Computed mean nearest-neighbour distance and Fermi velocity of crystals that contain nitrogen

Tabulated are calculated mean nearest-neighbour distance and Fermi velocity (optB86b-vdW, VASP) for 14 crystals that contain nitrogen. The column of mean atomic mass follows directly from each formula.

```
crystal    structure  mean nearest-neighbour distance (Å)  mean Fermi velocity (×10⁵ m/s)  mean atomic mass (u)
TaN         wurtzite                                1.974                            2.62                  97.5
HfN        NiAs type                                2.261                            5.00                  96.2
ZrN        rock salt                                2.289                           10.20                  52.6
TiN        rock salt                                2.116                            6.97                  30.9
Zr2SN         P4/mmm                                2.458                            7.88                  57.1
ZnGeN2         P-6m2                                1.892                            3.15                  41.5
NbVN2          P-6m2                                2.110                            3.15                  43.0
TiMoN2        P4/mmm                                2.134                            5.29                  43.0
AlMoN2         P-3m1                                2.061                            6.12                  37.7
WN         NiAs type                                2.187                            7.94                  98.9
TaN      zinc blende                                2.054                            3.56                  97.5
NbN         wurtzite                                1.993                            3.04                  53.5
CrN        rock salt                                2.057                            1.90                  33.0
NbMoN2         P-3m1                                2.192                            5.87                  54.2
```

Among these crystals, ZrN shows the highest Fermi velocity and CrN the lowest, with 10.20 ×10⁵ m/s and 1.90 ×10⁵ m/s. Fermi velocity and mean nearest-neighbour distance tend to increase together across the table. An exception is TiN: its Fermi velocity is higher than that of HfN (6.97 ×10⁵ m/s against 5.00 ×10⁵ m/s), yet its mean nearest-neighbour distance is smaller (2.116 Å against 2.261 Å). A further exception is ZnGeN2: its Fermi velocity is higher than that of CrN (3.15 ×10⁵ m/s vs. 1.90 ×10⁵ m/s), yet its mean nearest-neighbour distance is smaller (1.892 Å vs. 2.057 Å).